**Young's modulus, Poisson's ratio and band gap in a set of crystals that contain strontium**

For 6 crystals that contain strontium the calculated Young's modulus, Poisson's ratio and band gap are given below. The calculations used PBE and were run in the unnamed code.

| crystal | structure | Young's modulus (GPa) | Poisson's ratio | band gap (eV) |
|---|---|---|---|---|
| BaSr | CsCl type | 13.95 | 0.2672 | 0.000 |
| Sr2Ca | C2/c | 15.92 | 0.2977 | 0.000 |
| Sr3CaHg2Sn2 | P-4m2 | 57.42 | 0.2000 | 0.235 |
| SrAl2 | cubic Laves | 89.22 | 0.1898 | 0.000 |
| SrCaZr2O6 | Pmm2 | 124.48 | 0.3224 | 3.385 |
| Sr2MgNb2PbO9 | P-3m1 | 189.57 | 0.2665 | 2.928 |

Broadly, a larger band gap comes with a higher Young's modulus in this table, although the pattern is not strict. The tendency does not hold for Sr3CaHg2Sn2 and SrAl2. Although Sr3CaHg2Sn2 has the larger band gap, 0.235 eV compared with 0.000 eV, its Young's modulus of 57.42 GPa is lower than the 89.22 GPa of SrAl2.